Band gaps of crystals that contain iodine: calculated values

Listed below are 7 crystals that contain iodine together with their band gaps. These quantities were computed with r2SCAN, and the calculations were run in the unnamed plane-wave code. Unlike the other quantities, the mean atomic mass is determined by the formula alone and was not calculated.

| crystal | structure | band gap (eV) | mean atomic mass (u) |
|---|---|---|---|
| KI | I4/mmm | 4.6 | 83.0 |
| KI | zinc blende | 4.5 | 83.0 |
| K2ICl | R-3m | 4.4 | 60.1 |
| BaHI | P4/nmm | 3.2 | 88.4 |
| PbI2 | P3m1 | 2.8 | 153.7 |
| HfI4 | C2/c | 2.5 | 137.2 |
| CuI | P6_3/mmc | 1.7 | 95.2 |

The table shows a tendency for the mean atomic mass to decrease as the band gap increases, such that crystals with a larger band gap mostly have a lower mean atomic mass. A counterexample is provided by PbI2 and CuI. With a band gap of 2.8 eV, PbI2 exceeds the 1.7 eV of CuI in this respect, yet its mean atomic mass is higher: 153.7 u, as opposed to 95.2 u for CuI. Taken as a group, the 3 crystals that contain potassium reach a mean band gap of 4.5 eV. The mean for the rest of the table is 2.5 eV.